Data memo: effective hole mass and band gap of crystals that contain tin

Scope: 8 crystals that contain tin. Quantities: effective hole mass and band gap. Method: r2SCAN, run in the unnamed code. Structural relaxation was done separately, with PBEsol, prior to these calculations. No calculation is needed for the mean atomic mass, which follows from the formula.

| crystal | structure | mean atomic mass (u) | hole mass (mₑ) | band gap (eV) |
|---|---|---|---|---|
| Ge2SnTe2Se | P1 | 99.69 | 0.067 | 0.397 |
| Si8GeSn3 | P1 | 54.45 | 0.162 | 0.508 |
| SnCS4 | C2/m | 43.16 | 0.211 | 1.063 |
| Si5SnC6 | Cm | 27.60 | 0.524 | 1.204 |
| SrSc2SnO6 | R32 | 39.22 | 1.615 | 1.904 |
| Mg4Si2GeSnN8 | P1 | 28.55 | 1.718 | 3.226 |
| Ba3ZrSn2O9 | P4/mmm | 58.98 | 1.804 | 2.320 |
| Sn3CO8 | C2 | 41.34 | 3.049 | 1.695 |

Sorting by effective hole mass shows a tendency: a larger effective hole mass is usually paired with a larger band gap. The tendency does not hold for Sn3CO8 and Mg4Si2GeSnN8. Although Sn3CO8 has the larger effective hole mass, 3.049 mₑ against 1.718 mₑ, its band gap of 1.695 eV is smaller than the 3.226 eV of Mg4Si2GeSnN8. Of all entries, Sn3CO8 has the largest effective hole mass (3.049 mₑ). The smallest belongs to Ge2SnTe2Se (0.067 mₑ).